I used CP2K with PBEsol to calculate the densities of states near the Fermi level of the 8 crystals that contain germanium in this table. The structures were relaxed beforehand with r2SCAN, not with the method used here. Mean atomic mass is taken from the formula and is not an output of the runs.

| crystal | structure | mean atomic mass (u) | DOS within 0.2 eV of the Fermi level (states/eV per atom) |
|---|---|---|---|
| Nb3Pt3Si2GeSn | Pm | 111.1 | 0.433 |
| HfNiGe | P6_3mc | 103.3 | 0.243 |
| ZrNbGe4 | F222 | 79.1 | 0.315 |
| Co3PtSi2Ge2 | Pm | 71.7 | 0.408 |
| Cu3Ge | P6_3/mmc | 65.8 | 0.282 |
| TiGe | P-3m1 | 60.2 | 0.925 |
| BaGe2PbO6 | P4/mmm | 58.6 | 0.098 |
| Co4SiGe | P-6m2 | 56.1 | 0.974 |

Of all entries, Co4SiGe comes out with the highest density of states near the Fermi level (0.974 states/eV per atom). The lowest density of states near the Fermi level is that of BaGe2PbO6, at 0.098 states/eV per atom. There is no clear tendency linking density of states near the Fermi level and mean atomic mass among these entries.